Table of volume per atom, maximum zone-centre phonon frequency without LO shift and shear modulus for crystals that contain chromium

We calculated the volume per atom, maximum zone-centre phonon frequency without LO shift and shear modulus of 15 crystals that contain chromium with PET-OMat-S, using UPET 0.3.1. The results are listed below.

```
crystal	volume per atom (Å³)	max. phonon at Γ, no LO shift (cm⁻¹)	shear modulus (GPa)
Sc6Cr2CN (Fm-3m)	18.0	478	50.39
MnCr3GaSn (P4mm)	13.3	316	55.03
ZrTiCr2Fe2 (Amm2)	13.7	346	55.24
Cr6GaPb (Pm-3)	13.3	282	66.95
HfTa2CrW2 (C2/m)	17.3	336	69.48
TiCrPb2O6 (P4/mmm)	12.2	590	70.95
CrW2O9 (P4/mmm)	14.0	866	106.57
TiCrAlC (P6_3mc)	12.5	676	108.59
VCr4N5 (R-3m)	8.8	590	122.80
Hf2Ti2CrC5 (R-3m)	10.8	671	151.62
Nb2CrN3 (P-6m2)	10.3	658	157.32
HfCr2AlN4 (P2/m)	9.5	681	161.25
Ta3VCrC5 (R3m)	10.3	655	169.45
CrWMo6N8 (Pm)	9.9	636	192.16
CrFeB4 (P-6m2)	7.9	761	196.72
```

Crystals with a higher shear modulus mostly have a higher maximum zone-centre phonon frequency without LO shift as well. The tendency does not hold for CrWMo6N8 and CrW2O9. Although CrWMo6N8 has a higher shear modulus (192.16 GPa against 106.57 GPa), its maximum zone-centre phonon frequency without LO shift of 636 cm⁻¹ is lower than the 866 cm⁻¹ of CrW2O9. The maximum zone-centre phonon frequency without LO shift ranges from 282 cm⁻¹ for Cr6GaPb to 866 cm⁻¹ for CrW2O9.